So far, 10 crystals of space group Pm that contain nitrogen have been calculated with LDA in VASP 6.6.1, and their band gaps are listed in the table. All structures come from an earlier relaxation with PBEsol. The mean atomic mass is not a calculated result but follows from the formula.

| crystal | mean atomic mass (u) | band gap (eV) |
|---|---|---|
| TiSi2Ge3N8 | 31 | 2.06 |
| Si2GeN4 | 26 | 3.69 |
| HfSi2Ge3N8 | 40 | 2.40 |
| ZrSi2Ge3N8 | 34 | 2.31 |
| Ge5SnN8 | 42 | 1.56 |
| Ge3Sn3N8 | 49 | 0.78 |
| ZrSi2N4 | 29 | 2.06 |
| GeSn5N8 | 56 | 0.27 |
| NbW2CN2 | 83 | 0.00 |
| RbYCdN2 | 63 | 0.00 |

Crystals with a larger band gap mostly have a lower mean atomic mass, though not in every case. Against this trend, HfSi2Ge3N8 has a larger band gap than ZrSi2N4 (2.40 eV and 2.06 eV), but its mean atomic mass of 40 u is higher than the 29 u of ZrSi2N4. Along TiSi2Ge3N8 2.06 eV, ZrSi2Ge3N8 2.31 eV, HfSi2Ge3N8 2.40 eV, one element is replaced by the next one down its group, and the band gap goes up at each step. As is usual for LDA, the band gaps here are likely smaller than measured ones.